We calculated the density of states near the Fermi level and maximum atomic spin moment of 9 films with (100) faces with optB88-vdW in SIESTA. The results are collected in the table below. The structures used here are not relaxed with the same method. They were relaxed earlier with PBEsol.

| crystal | crystal structure | film | DOS within 0.2 eV of the Fermi level (states/eV per atom) | max. spin moment of an atom (μB) |
|---|---|---|---|---|
| CoRuSi2(100) | P2_1 | 4.6 Å | 0.93 | 0.000 |
| CoPdGe(100) | P4/nmm | 5.4 Å | 1.04 | 0.926 |
| Ti2V2CN(100) | C2/m | 10.2 Å | 0.77 | 1.083 |
| LaYFe2Si2(100) | – | 8 Å, Y at the surface | 0.80 | 1.416 |
| ZrFe2Si2(100) | I4/mmm | 3.8 Å | 0.87 | 1.466 |
| CoNiCu(100) | Imm2 | 4.9 Å | 1.35 | 1.809 |
| Co4NiPt2(100) | C2/m | 4.2 Å | 1.35 | 1.907 |
| TiCrO4(100) | Cmmm | 12.7 Å | 0.36 | 1.978 |
| CoPd(100) | Pmmn | 4.0 Å | 1.31 | 2.052 |

Among these crystals, the maximum atomic spin moment ranges from 0.000 μB for CoRuSi2(100) to 2.052 μB for CoPd(100). There is no clear trend linking the density of states near the Fermi level to the maximum atomic spin moment in this set of crystals. If we take the 3 crystals that contain silicon, their average maximum atomic spin moment is 0.961 μB. The remaining crystals average 1.626 μB.